Band gaps of crystals of space group I-42m that contain oxygen

Tabulated are calculated band gaps (HSE06@PBE, GPAW) for 14 crystals of space group I-42m that contain oxygen. All crystal structures had been relaxed with PBE prior to these calculations. Unlike the other columns, the mean atomic mass is fixed by the formula alone. Calculations of this kind cannot confirm that every crystal here can be made. Some exist only on paper.

| crystal | mean atomic mass (u) | band gap (eV) |
|---|---|---|
| MgBe3O4 | 14 | 7.5 |
| Na3NbO8 | 24 | 5.1 |
| K3NbO8 | 28 | 5.1 |
| Rb3NbO8 | 40 | 5.1 |
| Zr3SnO8 | 43 | 5.3 |
| NaLaZr2O6 | 44 | 5.7 |
| SrCaSn2O6 | 46 | 3.3 |
| RbZr2InO6 | 48 | 3.1 |
| LiLaSn2O6 | 48 | 3.4 |
| Cs3NbO8 | 52 | 5.1 |
| BaZr2PbO6 | 62 | 4.7 |
| NaLaPb2O6 | 67 | 0.6 |
| BaSn2PbO6 | 68 | 2.2 |
| TlAg2AsO4 | 70 | 3.1 |

Where the band gap is larger, the mean atomic mass is usually lower. An exception is NaLaZr2O6: its band gap is larger than that of Na3NbO8 (5.7 eV against 5.1 eV), yet its mean atomic mass is higher (44 u against 24 u).

Among these crystals, MgBe3O4 shows the largest band gap and NaLaPb2O6 the smallest, with 7.5 eV and 0.6 eV. The mean band gap is 2.5 eV for the 3 crystals that contain lead and 4.7 eV for all others.